A table of mean nearest-neighbour distance and density for crystals that contain cadmium

The mean nearest-neighbour distance and density shown below were not measured but calculated, with Stillinger-Weber in LAMMPS 22 Jul 2025, for 9 crystals that contain cadmium. One column needs no calculation at all: the mean atomic mass comes straight from the formula of each crystal.

| crystal | structure | mean atomic mass (u) | mean nearest-neighbour distance (Å) | density (g/cm³) |
|---|---|---|---|---|
| ZnCd2S3 | C2 | 64.40 | 2.4209 | 4.63 |
| Zn2Cd2TeS3 | Pmm2 | 72.42 | 2.4512 | 4.95 |
| ZnCd3SeS3 | Ima2 | 72.22 | 2.4564 | 4.94 |
| Zn3Cd3Te2Se2S2 | Pm | 84.22 | 2.4889 | 5.38 |
| Cd2Hg2TeSe2S | Pm | 117.95 | 2.6050 | 6.85 |
| ZnCd5Se6 | C2 | 91.77 | 2.6610 | 5.90 |
| Cd6Te5Se | P3m1 | 115.95 | 2.7538 | 5.86 |
| HgCdTe2 | I-42d | 142.05 | 2.7995 | 6.97 |
| Cd2HgTe3 | Imm2 | 134.70 | 2.8001 | 6.60 |

If we sort the table by density, HgCdTe2 comes out on top with 6.97 g/cm³, and ZnCd2S3 sits at the bottom with 4.63 g/cm³. As a rule of thumb for this table, a higher density mostly comes with a higher mean atomic mass, even if not every pair of crystals follows it. The comparison of Cd2Hg2TeSe2S with Cd2HgTe3 goes against the trend. Although Cd2Hg2TeSe2S has the higher density of the two, 6.85 g/cm³ rather than 6.60 g/cm³, its mean atomic mass is lower: 117.95 u against 134.70 u. Comparing Cd2HgTe3 and Cd2Hg2TeSe2S, we find that Cd2HgTe3 has the heavier atoms but still the lower density. Density is the mean atomic mass divided by the volume per atom, and the volume per atom of Cd2HgTe3 is 33.89 Å³, compared with 28.58 Å³ for Cd2Hg2TeSe2S. That difference in volume explains the result. We should add that calculations alone do not show whether all of these crystals can be made. Several of them are so far purely theoretical.